The table below has 14 crystals of space group P4/mmm in it. The columns are density of states near the Fermi level, net spin moment per atom and degree of spin polarisation near the Fermi level. None of it is measured. It all comes from LDA runs in FLEUR. Structures first, then these numbers. The structures were relaxed with PBEsol.

```json
[
  {"crystal": "Ni6PdPt", "DOS within 0.2 eV of the Fermi level (states/eV per atom)": 1.7, "net moment per atom (μB)": 0.573, "degree of spin polarisation (%)": 62.0},
  {"crystal": "MnCo2Ni", "DOS within 0.2 eV of the Fermi level (states/eV per atom)": 1.6, "net moment per atom (μB)": 0.788, "degree of spin polarisation (%)": 46.2},
  {"crystal": "V2FeRu", "DOS within 0.2 eV of the Fermi level (states/eV per atom)": 1.3, "net moment per atom (μB)": 0.281, "degree of spin polarisation (%)": 43.1},
  {"crystal": "Mn2Ni5Pt", "DOS within 0.2 eV of the Fermi level (states/eV per atom)": 1.3, "net moment per atom (μB)": 1.048, "degree of spin polarisation (%)": 23.2},
  {"crystal": "FePd6Pt", "DOS within 0.2 eV of the Fermi level (states/eV per atom)": 1.2, "net moment per atom (μB)": 0.590, "degree of spin polarisation (%)": 16.9},
  {"crystal": "Fe6AuPt", "DOS within 0.2 eV of the Fermi level (states/eV per atom)": 1.2, "net moment per atom (μB)": 1.924, "degree of spin polarisation (%)": 29.7},
  {"crystal": "TiVFe2", "DOS within 0.2 eV of the Fermi level (states/eV per atom)": 1.1, "net moment per atom (μB)": 0.136, "degree of spin polarisation (%)": 43.0},
  {"crystal": "Nb2FeRu", "DOS within 0.2 eV of the Fermi level (states/eV per atom)": 0.9, "net moment per atom (μB)": 0.334, "degree of spin polarisation (%)": 36.0},
  {"crystal": "Fe4CoPd5", "DOS within 0.2 eV of the Fermi level (states/eV per atom)": 0.8, "net moment per atom (μB)": 1.471, "degree of spin polarisation (%)": 62.6},
  {"crystal": "MnFeNi5Pt", "DOS within 0.2 eV of the Fermi level (states/eV per atom)": 0.8, "net moment per atom (μB)": 1.163, "degree of spin polarisation (%)": 25.0},
  {"crystal": "MnFePd6", "DOS within 0.2 eV of the Fermi level (states/eV per atom)": 0.8, "net moment per atom (μB)": 1.064, "degree of spin polarisation (%)": 3.9},
  {"crystal": "Ta2FeRu", "DOS within 0.2 eV of the Fermi level (states/eV per atom)": 0.7, "net moment per atom (μB)": 0.323, "degree of spin polarisation (%)": 35.5},
  {"crystal": "Fe5Pd4Pt", "DOS within 0.2 eV of the Fermi level (states/eV per atom)": 0.7, "net moment per atom (μB)": 1.582, "degree of spin polarisation (%)": 49.6},
  {"crystal": "GdYN2", "DOS within 0.2 eV of the Fermi level (states/eV per atom)": 0.0, "net moment per atom (μB)": 1.748, "degree of spin polarisation (%)": 54.1}
]
```

What about the net spin moment per atom and the degree of spin polarisation near the Fermi level? In this table I don't see a clear link between them. The degree of spin polarisation near the Fermi level runs from 3.9 % for MnFePd6 up to 62.6 % for Fe4CoPd5. Take V2FeRu 43.1 %, Nb2FeRu 36.0 %, Ta2FeRu 35.5 %. One element swaps for the next one down the group. The degree of spin polarisation near the Fermi level falls each time. Average the degree of spin polarisation near the Fermi level over the 4 crystals that contain manganese. You get 24.6 %. Over the rest, 43.2 %.